I calculated the product of resistivity and mean free path and Drude plasma energy of 14 crystals of the CsCl type with PW91 in FLEUR. The results are in the table. Structure relaxation was done earlier, with PBEsol. The mean atomic mass in the table is not a calculated result. It follows from the formula.

```
crystal,mean atomic mass (u),resistivity × mean free path (×10⁻¹⁶ Ω m²),Drude plasma energy (eV)
TaV,115.95,3.76,8.396
WMo,139.90,6.84,7.674
AlRu,64.03,5.59,7.841
TiRu,74.47,14.24,5.010
NbMo,94.43,6.13,8.574
YAu,142.94,11.95,5.364
TiOs,119.05,17.89,4.693
YZn,77.14,10.22,4.149
AlIr,109.60,22.87,4.420
RuSi,64.58,17.11,5.741
AlNi,42.84,7.18,7.285
TiMo,71.91,3.65,8.652
ReW,185.03,4.81,8.760
AlCo,42.96,17.21,4.019
```

In most cases, the crystal with the larger product of resistivity and mean free path has the lower Drude plasma energy. An exception is RuSi: its product of resistivity and mean free path is larger than that of YZn (17.11 ×10⁻¹⁶ Ω m² against 10.22 ×10⁻¹⁶ Ω m²), yet its Drude plasma energy is higher (5.741 eV against 4.149 eV). Likewise, the product of resistivity and mean free path of AlIr is larger than that of AlCo (22.87 ×10⁻¹⁶ Ω m² and 17.21 ×10⁻¹⁶ Ω m²), yet its Drude plasma energy is higher, with 4.420 eV for AlIr and 4.019 eV for AlCo. The mean Drude plasma energy is 8.300 eV for the 3 crystals that contain molybdenum and 5.971 eV for the remainder. ReW has the highest Drude plasma energy in the table (8.760 eV). The lowest Drude plasma energy belongs to AlCo (4.019 eV).